The following table lists 7 arsenic vacancies in crystals that contain arsenic together with their outward shift of the neighbours, density of states near the Fermi level and maximum shift of a host atom, values that were obtained from PBEsol calculations carried out in GPAW.

```
crystal       crystal structure                                                      defect  mean outward shift of neighbours (Å)  DOS within 0.4 eV of the Fermi level (states/eV per atom)  max. shift of a host atom (Å)
NbMoAs2                   P-3m1                  As vacancy (site 2 of 2), cell of 31 atoms                                   0.0                                                        0.6                           0.08
YScTa2Ga4As4               C222                 As vacancy (14-fold site), cell of 23 atoms                                  -0.1                                                        0.5                           0.41
ScAl2As3                  P-6m2                 As vacancy (next to 6 Al), cell of 23 atoms                                   0.1                                                        0.3                           0.11
ZrHfAs4                  Pmn2_1  As vacancy (next to 2 As, 2 Hf and 3 Zr), cell of 23 atoms                                   0.0                                                        0.3                           0.11
YAs                   rock salt                                As vacancy, cell of 31 atoms                                   0.1                                                        0.2                           0.05
BeGeAsP                     R3m                                As vacancy, cell of 27 atoms                                   0.1                                                        0.1                           0.41
Ga3BAs4                    P3m1                  As vacancy (site 3 of 4), cell of 31 atoms                                   0.3                                                        0.1                           0.38
```

The outward shift of the neighbours and the density of states near the Fermi level tend to run in opposite directions here: a larger outward shift of the neighbours usually goes together with a lower density of states near the Fermi level. The As vacancy in NbMoAs2 runs against this tendency: its outward shift of the neighbours of 0.0 Å is larger than that of the As vacancy in YScTa2Ga4As4 (-0.1 Å), yet its density of states near the Fermi level, 0.6 states/eV per atom, is higher than the 0.5 states/eV per atom found for the As vacancy in YScTa2Ga4As4.